This table covers 11 crystals of space group P4mm that contain ruthenium. The c-axis Drude plasma energy, lattice parameter a and basal-plane product of resistivity and mean free path shown for each were computed with r2SCAN, and the runs were done in VASP.

| crystal | c-axis Drude plasma energy (eV) | a (Å) | basal-plane product of resistivity and mean free path (×10⁻¹⁶ Ω m²) |
|---|---|---|---|
| Ta2CuRu | 3.2 | 3.212 | 13.990 |
| TaCuRhRu | 3.4 | 3.158 | 13.205 |
| TiCuRuW | 2.2 | 3.119 | 13.004 |
| TaAlRhRu | 5.2 | 3.006 | 11.558 |
| Ti2CuRu | 4.4 | 3.168 | 11.176 |
| IrRuSiGe | 5.5 | 2.901 | 10.589 |
| NbGaRhRu | 4.3 | 3.020 | 10.347 |
| NbAlRhRu | 4.4 | 3.007 | 10.339 |
| AlRhRuW | 5.6 | 2.868 | 7.576 |
| TiIrRuW | 2.4 | 3.046 | 7.499 |
| VIrRuGe | 5.9 | 2.862 | 7.494 |

The lattice parameter a is largest for Ta2CuRu, with 3.212 Å, and smallest for VIrRuGe, with 2.862 Å. The c-axis Drude plasma energy and the lattice parameter a tend to move in opposite directions, so a higher c-axis Drude plasma energy usually comes with a smaller lattice parameter a. Compare Ti2CuRu and TiIrRuW. The c-axis Drude plasma energy is higher for Ti2CuRu (4.4 eV against 2.4 eV), but the lattice parameter a of Ti2CuRu is larger (3.168 Å against 3.046 Å), contrary to the trend. Crystals that contain copper, 4 in this table, average 3.164 Å in lattice parameter a, while the others average 2.959 Å.